### Films with (010) faces that contain oxygen and their ionisation energy, electron affinity, surface energy and band gap

Listed here are 9 films with (010) faces that contain oxygen with their ionisation energy, electron affinity, surface energy and band gap, calculated with PBEsol in VASP.

```
crystal          crystal structure   film  ionisation energy (eV)  electron affinity (eV)  surface energy (J/m²)  band gap (eV)
CdCu2SnO4(010)                C2/m  6.5 Å                    4.84                     4.7                    0.8            0.2
AlIn2Cu3O6(010)               C2/m  9.5 Å                    4.22                     3.9                    1.1            0.4
BaSrCuO3(010)                 Imm2  8.1 Å                    3.39                     2.7                    0.8            0.7
ZrSi3O8(010)                  Cmmm  9.5 Å                    6.68                     4.4                    1.2            2.2
SrCa4O5(010)                  C2/m  6.8 Å                    3.59                     1.3                    1.4            2.3
Mg5ZnO6(010)                  Cmmm  6.3 Å                    4.41                     2.1                    1.0            2.3
Mg2ZnO3(010)                  Immm  4.2 Å                    5.06                     2.7                    0.9            2.3
KLaC2O6(010)                  C2/m  5.0 Å                    6.42                     2.5                    0.6            3.9
LiBO2(010)                  P2_1/c  4.4 Å                    7.46                     2.1                    1.1            5.3
```

Of all entries, LiBO2(010) has the largest band gap (5.3 eV). CdCu2SnO4(010) has the smallest (0.2 eV). The electron affinity tends to be smaller in crystals whose band gap is larger. For KLaC2O6(010) and SrCa4O5(010) the order is not as expected. KLaC2O6(010) has a larger band gap (3.9 eV against 2.3 eV) and a larger electron affinity (2.5 eV against 1.3 eV). For the 3 crystals that contain copper, the mean band gap is 0.4 eV, against 3.0 eV for the rest.